Calculated outward shift of the neighbours and density of states near the Fermi level of point defects in crystals that contain aluminium

Calculations with PBEsol in VASP give the outward shift of the neighbours and density of states near the Fermi level of the 9 point defects in crystals that contain aluminium listed in the table below.

```
crystal     crystal structure                                                       defect  mean outward shift of neighbours (Å)  DOS within 0.4 eV of the Fermi level (states/eV per atom)
Ti2AlCu                P4/mmm  Cu-on-Ti antisite (next to 8 Al and 4 Ti), cell of 32 atoms                                 −0.03                                                      0.991
TiAl                   P4/mmm                                 Al vacancy, cell of 31 atoms                                  0.00                                                      0.925
Ti2Al12WMo             I4/mmm                                 Ti vacancy, cell of 31 atoms                                 −0.02                                                      0.397
Al6Cu                    C2/m            Cu-on-Al antisite (site 3 of 3), cell of 35 atoms                                 −0.04                                                      0.397
NbAl2Ru3                 Cmmm           Nb-on-Ru antisite (14-fold site), cell of 24 atoms                                  0.03                                                      0.375
NbAl6W                   Cmmm                          Al-on-Nb antisite, cell of 32 atoms                                 −0.02                                                      0.362
SrAl4                  I4/mmm                   Al vacancy (5-fold site), cell of 24 atoms                                 −0.22                                                      0.321
AlCu                   P4/mmm                          Cu-on-Al antisite, cell of 32 atoms                                 −0.03                                                      0.271
AlIn3SbN3                Pmm2                          Sb-on-Al antisite, cell of 32 atoms                                  0.48                                                      0.150
```

Of all the crystals in the table, the Cu-on-Ti antisite in Ti2AlCu has the highest density of states near the Fermi level, 0.991 states/eV per atom, and the Sb-on-Al antisite in AlIn3SbN3 the lowest, 0.150 states/eV per atom. Between the outward shift of the neighbours and the density of states near the Fermi level no clear relation can be seen in this table.